Volume per atom and density for crystals of two elements

For 12 crystals of two elements I ran PBEsol+D3(BJ) calculations in GPAW. The table shows the resulting volume per atom and density. The average atomic mass is fixed by the formula, so it doesn't depend on the calculations.

```
crystal     structure  volume per atom (Å³)  density (g/cm³)  mean atomic mass (u)
Cu3Pt      Cu3Au type                  12.0            13.37                    96
CoPd3      Cu3Au type                  13.3            11.79                    95
Ni3Pt      Cu3Au type                  11.5            13.43                    93
AlCu3      Cu3Au type                  11.6             7.82                    54
AlCo3      Cu3Au type                  10.7             7.90                    51
MnS         rock salt                  14.5             4.99                    43
Al3Cu          P4/mmm                  14.2             4.23                    36
TiAl3            Pmm2                  15.3             3.50                    32
KF          rock salt                  17.5             2.75                    29
CaO         rock salt                  13.2             3.51                    28
Na2S     antifluorite                  21.7             1.99                    26
CaC2           I4/mmm                  15.0             2.37                    21
```

Of all the entries, Na2S comes out with the largest volume per atom (21.7 Å³), while the smallest volume per atom belongs to AlCo3 (10.7 Å³). In general, the density goes down as the volume per atom goes up. Where the volume per atom is larger, the density tends to be lower.

One case that doesn't fit is Cu3Pt compared with AlCo3. The volume per atom of Cu3Pt is 12.0 Å³ and that of AlCo3 is 10.7 Å³, but the density of Cu3Pt (13.37 g/cm³) is higher than the 7.90 g/cm³ of AlCo3. I would explain the higher density of Cu3Pt by its heavier atoms. They average 96 u, compared with 51 u in AlCo3, which outweighs the larger volume per atom. CoPd3 and CaO have nearly the same volume per atom (13.3 Å³ and 13.2 Å³), but their density differs clearly: 11.79 g/cm³ against 3.51 g/cm³.